I ran PET-MAD-S 1.6 calculations in UPET 0.3.1 for 16 point defects in crystals that contain silicon, and the table collects the resulting change in volume per atom and distance to the site's neighbours.

```
crystal,crystal structure,defect,change in volume (%),mean distance to neighbours (Å)
WSi4C5,R3m,"Sn-doped, cell of 40 atoms",2.521,2.07
Cu2HgSiSe4,I-4,"B-doped, cell of 32 atoms",-2.406,2.11
Si4GeC2,R3m,"As-doped, cell of 42 atoms",0.389,2.31
NiSi2,fluorite,12.5% Cu,1.824,2.38
Si,diamond,"As-doped, cell of 32 atoms",0.152,2.43
SiGe15,Pm,3.33% P,-0.186,2.45
Si5Ge,Cmc2_1,"Al-doped, cell of 36 atoms",0.718,2.45
SnGeSiC,R3m,"Sb-doped, cell of 32 atoms",2.086,2.49
Cr3Si,Pm-3n,25% As,0.799,2.53
SiGe3Sn2,P3m1,"P-doped, cell of 24 atoms",-0.617,2.54
SiGe,P-3m1,4.17% Pb,1.533,2.59
Ta5Si3,I4/mcm,"As-doped, cell of 32 atoms",0.360,2.62
Si2GeSn,P-6m2,"Sb-doped, cell of 32 atoms",0.149,2.62
WSi2,P6_222,5.56% S,0.704,2.65
W2MoSi6,C222,"Sb-doped, cell of 36 atoms",2.094,2.71
HfPdSi,Pnma,25% Sc,0.613,3.05
```

At the top end of the distance to the site's neighbours column sits HfPdSi with 25% Sc with 3.05 Å. At the bottom end sits Sn-doped WSi4C5 with 2.07 Å. In this table there is no clear relation between the change in volume per atom and the distance to the site's neighbours. The 3 crystals that contain carbon have a mean distance to the site's neighbours of 2.29 Å, while the rest average 2.55 Å.